The table below lists the effective electron mass and band gap of 16 crystals that contain antimony, as calculated with PBE in VASP. Prior to these calculations, all structures were relaxed with PBEsol. The mean atomic mass in the table is not a result of the calculations but follows from the formula. The calculations do not establish that every crystal listed can be made. Some are hypothetical and exist only on paper.

```
crystal      structure  electron mass (mₑ)  band gap (eV)  mean atomic mass (u)
PbSbS2Br          C2/m               0.319            1.2                  94.6
Sr4Sb2O         I4/mmm               0.205            0.9                  87.1
Al2Ga2Sb3As         Cm               0.055            0.4                  79.2
BaCaMg4Sb4        P2/m               0.291            0.7                  76.2
AlIn2SbP2         Imm2               0.066            0.4                  73.4
Al6Sb3As2P          Pm               0.176            0.6                  59.0
TaSbO5            Cmcm               0.428            1.3                  54.7
Ba2ScSbO6       P4/mmm               0.362            0.7                  53.7
Ca4SbPO           I4mm               0.246            1.1                  47.0
NbGe2SbO6         Amm2               0.451            1.7                  45.6
NbSb3O10            Cm               0.478            1.3                  44.2
Al6SbAs2P3          C2               0.287            1.0                  43.9
NbSbO5          Cmc2_1               1.593            2.5                  42.1
TaAl2SbO8           Cm               0.570            2.9                  40.4
LiCr4SbO8        I-4m2               0.862            1.0                  33.2
NaSbF6           Fm-3m               0.902            5.0                  32.3
```

As a rule, the crystals with the larger band gap are also those with the larger effective electron mass. This does not hold for TaSbO5 and LiCr4SbO8. The band gap of TaSbO5 is larger (1.3 eV against 1.0 eV), but its effective electron mass is smaller (0.428 mₑ against 0.862 mₑ). The smallest effective electron mass is obtained for Al2Ga2Sb3As, with 0.055 mₑ, and the largest for NbSbO5, with 1.593 mₑ. For the 3 crystals that contain niobium, the mean effective electron mass is 0.841 mₑ. For the remaining crystals it is 0.367 mₑ.